**Densities of states near the Fermi level for a set of crystals that contain tin**

For 7 crystals that contain tin, we calculated the densities of states near the Fermi level with PBE+D3, using CP2K, and collect the results in the following table. The geometries entering these calculations come from a prior relaxation with PBE. The column with the mean atomic mass contains no calculated values. These follow from the formula of each crystal.

```
crystal     structure  mean atomic mass (u)  DOS within 0.2 eV of the Fermi level (states/eV per atom)
Cu2AgAuSn2       I4mm                111.56                                                       0.34
Ge5Sn            P3m1                 80.31                                                       0.06
Sn5Bi3            R3m                152.56                                                       0.50
Cu3Sn        P6_3/mmc                 77.34                                                       0.26
Ag3Sn            Pmmn                110.58                                                       0.29
CuAg5Sn2         Pmm2                105.04                                                       0.29
Cu3Ag3Sn2          Pm                 93.96                                                       0.25
```

- Of all entries, Sn5Bi3 shows the highest density of states near the Fermi level, at 0.50 states/eV per atom, while Ge5Sn shows the lowest density of states near the Fermi level, at 0.06 states/eV per atom.
- Looking down the table, one sees that the mean atomic mass mostly follows the density of states near the Fermi level: crystals with a higher density of states near the Fermi level usually have a higher mean atomic mass.
- The trend does not hold for Cu3Sn and Ge5Sn. Although Cu3Sn has the higher density of states near the Fermi level of the two (0.26 states/eV per atom against 0.06 states/eV per atom), its mean atomic mass is lower than that of Ge5Sn (77.34 u against 80.31 u).